For 9 crystals that contain indium, the densities of states near the Fermi level were computed with MS2 using VASP, and the results are collected in the following table. The geometries were taken from an earlier relaxation with PBE. The mean atomic mass listed for each crystal is fixed by its formula rather than computed.

```
crystal      structure  mean atomic mass (u)  DOS within 0.2 eV of the Fermi level (states/eV per atom)
InAu3O2           R-3m                   123                                                      0.021
InCu3O2           R-3m                    56                                                      0.047
InBAsP             R3m                    58                                                      0.201
NaIn             Fd-3m                    69                                                      0.245
MnInNiSn         F-43m                    87                                                      0.437
GaInBi2         P4/mmm                   151                                                      0.546
In2Ni3Cu2Ag       Pmm2                    80                                                      0.598
CrInFeO4           R3m                    41                                                      0.649
NbV2In            Ama2                    77                                                      1.193
```

The lowest density of states near the Fermi level was calculated for InAu3O2, 0.021 states/eV per atom, whereas NbV2In reaches the highest density of states near the Fermi level in the set, 1.193 states/eV per atom. No tendency linking the mean atomic mass to the density of states near the Fermi level could be identified from these data.

Whether each of these crystals can be synthesised is not established by such calculations. Some are known only as hypothetical structures.